Results for crystals of three elements, band gap, formation energy, density and mean nearest-neighbour distance

For 15 crystals of three elements, the band gap, formation energy, density and mean nearest-neighbour distance were computed with revTPSS in VASP. The table shows them.

| crystal | structure | band gap (eV) | formation energy (eV/atom) | density (g/cm³) | mean nearest-neighbour distance (Å) |
|---|---|---|---|---|---|
| Cs3NbO8 | I-42m | 2.859 | -1.3629 | 4.376 | 1.9279 |
| Mg4TeSe3 | R3m | 1.809 | -1.1955 | 3.387 | 2.6062 |
| Na3AsS4 | I-43m | 1.711 | -0.8239 | 2.575 | 2.4542 |
| WTeO6 | P4mm | 0.736 | -1.3559 | 6.087 | 1.8706 |
| Pb4Se3S | P4/mmm | 0.302 | -0.5681 | 8.035 | 3.0250 |
| In3AsP2 | P3m1 | 0.276 | -0.1558 | 4.979 | 2.5751 |
| BeSnAs2 | R3m | 0.182 | -0.1202 | 5.156 | 2.3912 |
| WMoO6 | P4mm | 0.173 | -1.8935 | 5.436 | 1.8199 |
| AlIn4Sb5 | I-4m2 | 0.150 | -0.0323 | 5.366 | 2.7902 |
| B2AsN | P-4m2 | 0.000 | 0.1132 | 4.806 | 1.7799 |
| Zr3Mo2Si3 | P6_3/mcm | 0.000 | -0.8243 | 6.807 | 2.6718 |
| ZrHf3N4 | Pm-3m | 0.000 | -1.8597 | 12.200 | 2.2647 |
| ZrTaC | P3m1 | 0.000 | -0.6442 | 10.434 | 2.2242 |
| TaWN2 | P-3m1 | 0.000 | -0.5997 | 15.638 | 2.2062 |
| Hg2TeSe | P3m1 | 0.000 | -0.1089 | 7.688 | 2.7336 |

The density and the band gap mostly run opposite: where the density is higher, the band gap tends to be smaller. An exception is Pb4Se3S: its density is higher than that of B2AsN (8.035 g/cm³ against 4.806 g/cm³), yet its band gap is larger (0.302 eV against 0.000 eV).